# Distance to the site's neighbours and change in volume per atom in a set of point defects in crystals that contain boron

For 13 point defects in crystals that contain boron, the distance to the site's neighbours and change in volume per atom were calculated with SevenNet-0 using SevenNet. The results are collected in the following table.

```
crystal     crystal structure                                                             defect  mean distance to neighbours (Å)  change in volume (%)
YB2                    P6/mmm                                                            12.5% C                             1.83                  -3.1
SrScB4C4                 P4/m                                         Nb-doped, cell of 40 atoms                             2.66                  -1.2
W2B                    I4/mcm                                          V-doped, cell of 24 atoms                             2.75                  -0.9
RuB2                     Pmmn                                         Co-doped, cell of 48 atoms                             2.14                  -0.8
Ta3Ru5B2               P4/mbm                                         Ti-doped, cell of 40 atoms                             2.62                  -0.7
Cr2AlB2                  Cmmm  Ga-doped, +1% biaxial strain in the (100) plane, cell of 25 atoms                             2.29                   0.0
Fe2B                   I4/mcm                                         Cu-doped, cell of 24 atoms                             2.53                   1.2
Re7B3                  P6_3mc                                                            8.33% S                             2.32                   1.2
LuOs3B2                P6/mmm                                          P-doped, cell of 36 atoms                             2.34                   1.2
AlB5Sb6                  P3m1                                         Ge-doped, cell of 48 atoms                             2.61                   1.8
BN                   wurtzite                                         Si-doped, cell of 36 atoms                             1.68                   2.2
AlBSb2                  P-4m2                                         Si-doped, cell of 32 atoms                             2.63                   2.4
AlGaInBSb4                 Cm                                         Pb-doped, cell of 32 atoms                             3.01                   2.6
```

Of all crystals listed, Pb-doped AlGaInBSb4 shows the largest distance to the site's neighbours (3.01 Å). At the other end of the range stands Si-doped BN, with 1.68 Å. No clear relation between distance to the site's neighbours and change in volume per atom can be seen in this table. With a distance to the site's neighbours of 2.62 Å, Ti-doped Ta3Ru5B2 is nearly matched by Si-doped AlBSb2 (2.63 Å) in this respect, yet the change in volume per atom differs markedly, being -0.7 % for Ti-doped Ta3Ru5B2 and 2.4 % for Si-doped AlBSb2. A comparison of group means shows that the 3 crystals that contain antimony average 2.75 Å in distance to the site's neighbours, and the others 2.32 Å.